Computed mean nearest-neighbour distance and electron affinity for a set of films that contain lithium

Calculations with PBEsol in VASP supply the mean nearest-neighbour distance and electron affinity of the 16 films that contain lithium gathered in the following table.

```
crystal         crystal structure                    film  mean nearest-neighbour distance (Å)  electron affinity (eV)
Li3Sb(110)                  Fm-3m                   9.2 Å                                2.702                     2.9
LiInTe2(11-20)               P3m1                   4.5 Å                                2.681                     3.7
Li2Se(111)           antifluorite                   6.9 Å                                2.538                     1.4
LiBr(11-20)                     –  8 Å, Br at the surface                                2.453                     2.2
Li2S(110)            antifluorite                  12.0 Å                                2.407                     1.9
Li2ClF(110)                P4/mmm                   7.1 Å                                2.126                     1.2
Li2ZrN2(10-11)              P-3m1                   5.0 Å                                2.053                     1.2
LiMgN(001)                   Pnma                  10.0 Å                                2.012                     2.5
LiNbO3(11-20)                 R-3                   7.8 Å                                1.890                     3.3
Sr2LiReO6(100)               I4/m                   5.5 Å                                1.888                     4.0
LiAuF6(10-10)                 R-3                   4.3 Å                                1.828                     7.5
LiAlO2(001)              P4_12_12                  11.0 Å                                1.772                     2.5
LiSi2N3(110)               Cmc2_1                   9.2 Å                                1.743                     1.9
LiInSi2O6(001)               C2/c                   7.6 Å                                1.693                     4.5
Li2CN2(100)                I4/mmm                   7.3 Å                                1.540                     1.3
Na2LiN3O6(010)               Imm2                  10.3 Å                                1.521                     2.9
```

Judging from this table, the mean nearest-neighbour distance says little about the electron affinity. With 2.702 Å, Li3Sb(110) has the largest mean nearest-neighbour distance in the table, and Na2LiN3O6(010) has the smallest, at 1.521 Å.